What follows is a table of 8 crystals of space group P-4m2 with their minimum optical phonon frequency, band gap and mean nearest-neighbour distance. None of the values is measured. All were calculated at the RPBE+D3 level using VASP 6.6.1.

| crystal | min. optical phonon at Γ (cm⁻¹) | band gap (eV) | mean nearest-neighbour distance (Å) |
|---|---|---|---|
| In2SbAs | 40.9 | 0.000 | 2.738 |
| InAlSb2 | 48.6 | 0.466 | 2.737 |
| Ga2SbAs | 58.4 | 0.000 | 2.553 |
| Al2SbAs | 78.4 | 0.787 | 2.546 |
| InBP2 | 114.3 | 0.199 | 2.181 |
| B2SbAs | 153.1 | 0.858 | 2.157 |
| AlBP2 | 190.2 | 0.749 | 2.120 |
| GaBP2 | 166.9 | 0.431 | 2.116 |

The minimum optical phonon frequency and the mean nearest-neighbour distance tend to run against each other. Where the minimum optical phonon frequency is higher, the mean nearest-neighbour distance is mostly smaller. AlBP2 does not fit this tendency: its minimum optical phonon frequency is higher than that of GaBP2 (190.2 cm⁻¹ against 166.9 cm⁻¹), yet its mean nearest-neighbour distance is larger (2.120 Å against 2.116 Å). The mean nearest-neighbour distance spans from 2.116 Å for GaBP2 up to 2.738 Å for In2SbAs. With one element exchanged for its heavier group partner each time, the mean nearest-neighbour distance changes without a consistent direction: AlBP2 2.120 Å, GaBP2 2.116 Å, InBP2 2.181 Å. The band gaps here come from RPBE+D3, which usually gives values smaller than measurement.